**Crystals that contain yttrium: band gaps**

Below are 7 crystals that contain yttrium with their band gaps. The values come from PBE calculations run in VASP. Relaxation of the structures was done earlier, using PBEsol. The mean atomic mass is taken from the formula of each crystal. It is not a result of the calculations.

```
crystal,mean atomic mass (u),band gap (eV)
LaYSi2O7 (C2),36.0,4.90
YScO3 (R32),36.4,4.44
Cs2YAgCl6 (Fm-3m),67.5,3.87
YPtSb (half-Heusler),135.2,0.39
Y2Sc5GaN8 (P4/mmm),36.5,0.15
YInGeSe4 (I-4m2),84.6,0.00
YTiGe (P4/nmm),69.8,0.00
```

The mean atomic mass of LaYSi2O7 is 36.0 u, close to the 36.5 u of Y2Sc5GaN8. The band gap, however, is 4.90 eV for LaYSi2O7 and 0.15 eV for Y2Sc5GaN8. In most pairs of crystals, the one with the higher mean atomic mass has the smaller band gap. Not every crystal fits. YPtSb has the higher mean atomic mass (135.2 u, against 69.8 u for YTiGe) but the larger band gap (0.39 eV, against 0.00 eV). PBE usually gives band gaps that are smaller than those measured. Calculations of this kind do not show whether all of these crystals can be made. Some of them exist only on paper.